### Calculated maximum zone-centre phonon frequency without LO shift and elastic constant C13 of crystals that contain lithium

Table 1 gives calculated values of maximum zone-centre phonon frequency without LO shift and elastic constant C13 for 8 crystals that contain lithium. The calculations used PBE and were run in CP2K.

| crystal | structure | max. phonon at Γ, no LO shift (cm⁻¹) | C13 (GPa) |
|---|---|---|---|
| Li4PCl | R-3m | 489 | 6.50 |
| KLiPbN2 | P-4m2 | 444 | 18.56 |
| LiGaS2 | R-3m | 364 | 19.51 |
| LiYTe2 | R3m | 277 | 12.53 |
| LiGaSe2 | I-42d | 336 | 30.65 |
| Li2PdH4 | I4/mmm | 1883 | 6.51 |
| LiAsSe2 | R-3m | 268 | 21.42 |
| Li5BrCl4 | R-3m | 404 | 14.19 |

Across the table, the elastic constant C13 is highest for LiGaSe2 and lowest for Li4PCl. The two values are 30.65 GPa and 6.50 GPa. The data show a tendency for the maximum zone-centre phonon frequency without LO shift and the elastic constant C13 to move in opposite directions. A crystal with a higher maximum zone-centre phonon frequency without LO shift mostly has a lower elastic constant C13. One exception concerns KLiPbN2 and LiYTe2. Of the two, KLiPbN2 has the higher maximum zone-centre phonon frequency without LO shift, at 444 cm⁻¹ compared with 277 cm⁻¹. Its elastic constant C13 of 18.56 GPa is nevertheless higher than the 12.53 GPa found for LiYTe2.